Computed volume per atom, Fermi velocity and formation energy across crystals that contain niobium

The following table gathers 10 crystals that contain niobium, together with their volume per atom, Fermi velocity and formation energy as calculated at the LDA level in VASP.

| crystal | volume per atom (Å³) | mean Fermi velocity (×10⁵ m/s) | formation energy (eV/atom) |
|---|---|---|---|
| NbMo2 (CdI2 type) | 15.789 | 7.717 | -0.078 |
| NbRe2 (I4/mmm) | 15.434 | 6.297 | 0.013 |
| Nb3W (Fm-3m) | 16.599 | 6.174 | -0.042 |
| Nb3Mo (Fm-3m) | 16.494 | 6.121 | -0.067 |
| TiNbMo2 (F-43m) | 15.469 | 5.540 | -0.096 |
| NbWSiC (Pmm2) | 13.233 | 4.122 | -0.100 |
| NbCuPtRu (P4mm) | 14.251 | 3.453 | -0.260 |
| TiNbAl2 (Heusler) | 15.707 | 3.357 | -0.151 |
| HfNbN2 (P3m1) | 13.429 | 2.644 | -1.333 |
| NbCrSiC (Pmm2) | 11.828 | 2.407 | -0.083 |

There is a general tendency in the table for the Fermi velocity to increase as the formation energy increases. Contrary to this tendency, NbCrSiC has a higher formation energy than NbCuPtRu (-0.083 eV/atom against -0.260 eV/atom), while its Fermi velocity is lower (2.407 ×10⁵ m/s against 3.453 ×10⁵ m/s). The formation energy is highest for NbRe2, at 0.013 eV/atom, and lowest for HfNbN2, at -1.333 eV/atom.